**Density, lattice parameter a and band gap, computed for crystals of space group P-43m that contain tin**

This table lists density, lattice parameter a and band gap for 8 crystals of space group P-43m that contain tin, all calculated with LDA in VASP.

| crystal | density (g/cm³) | a (Å) | band gap (eV) |
|---|---|---|---|
| Hf3SnO8 | 10.18 | 5.03 | 4.025 |
| Sn3As4 | 5.89 | 5.70 | 0.417 |
| SiSn7 | 5.54 | 6.36 | 0.000 |
| Si3SnC4 | 4.57 | 4.50 | 1.735 |
| Ge5Sn3 | 5.58 | 5.98 | 0.000 |
| SiSn3C4 | 6.37 | 4.83 | 1.698 |
| SiGe4Sn3 | 5.41 | 5.92 | 0.000 |
| Si3Ge4Sn | 4.57 | 5.64 | 0.218 |

Of the crystals listed, 3 contain germanium. Their band gap averages 0.073 eV, against 1.575 eV for the remaining ones. Crystals with a larger band gap mostly have a smaller lattice parameter a. It doesn't hold for Hf3SnO8 compared with Si3SnC4. Its band gap is larger (4.025 eV against 1.735 eV), yet its lattice parameter a, at 5.03 Å, is larger than that of Si3SnC4, at 4.50 Å. With LDA, calculated band gaps usually come out below the measured ones.